Below are surface energy, ionisation energy, mean nearest-neighbour distance and electron affinity for 13 films that contain gallium. The values were computed with PBEsol, using GPAW 26.7.0.

| crystal | crystal structure | film | surface energy (J/m²) | ionisation energy (eV) | mean nearest-neighbour distance (Å) | electron affinity (eV) |
|---|---|---|---|---|---|---|
| GaIn2Sb3(100) | Imm2 | 6.8 Å | 0.5 | 4.61 | 2.7100 | 4.533 |
| GaBi(110) | zinc blende | 4.5 Å | 0.4 | 4.44 | 2.7051 | 3.811 |
| Al4GaAs5(100) | I-4 | 4.5 Å | 1.3 | 4.66 | 2.5844 | 4.609 |
| Ga3In2As5(100) | C2 | 9.2 Å | 0.8 | 4.68 | 2.5445 | 4.005 |
| GaInAs2(11-20) | R3m | 8.3 Å | 0.6 | 4.98 | 2.4957 | 3.950 |
| Ga3SbAs2(100) | Imm2 | 6.2 Å | 0.7 | 4.88 | 2.4897 | 4.800 |
| AlGaInAs3(010) | Cm | 6.2 Å | 0.7 | 5.12 | 2.4821 | 4.826 |
| LiGaS2(10-10) | P-3m1 | 18.3 Å | 0.5 | 6.31 | 2.4694 | 4.985 |
| GaAlAs2(11-20) | P3m1 | 10.0 Å | 0.7 | 5.31 | 2.4406 | 4.038 |
| GaAs(11-20) | wurtzite | 8.0 Å | 0.6 | 5.23 | 2.4368 | 3.851 |
| Ga4As3P(010) | Cm | 10.1 Å | 0.7 | 5.04 | 2.4057 | 4.309 |
| Al2GaAs3(100) | I-4m2 | 4.0 Å | 0.6 | 5.53 | 2.4036 | 3.793 |
| GaBSb2(11-20) | R3m | 8.0 Å | 0.5 | 4.68 | 2.3445 | 4.385 |

The largest mean nearest-neighbour distance belongs to GaIn2Sb3(100), at 2.7100 Å. The smallest belongs to GaBSb2(11-20), at 2.3445 Å. The table shows a tendency toward a smaller mean nearest-neighbour distance in crystals with a higher ionisation energy. Against the tendency: ionisation energy 6.31 eV for LiGaS2(10-10) and 4.68 eV for GaBSb2(11-20), mean nearest-neighbour distance 2.4694 Å and 2.3445 Å. The mean nearest-neighbour distance of LiGaS2(10-10) is thus larger despite its higher ionisation energy.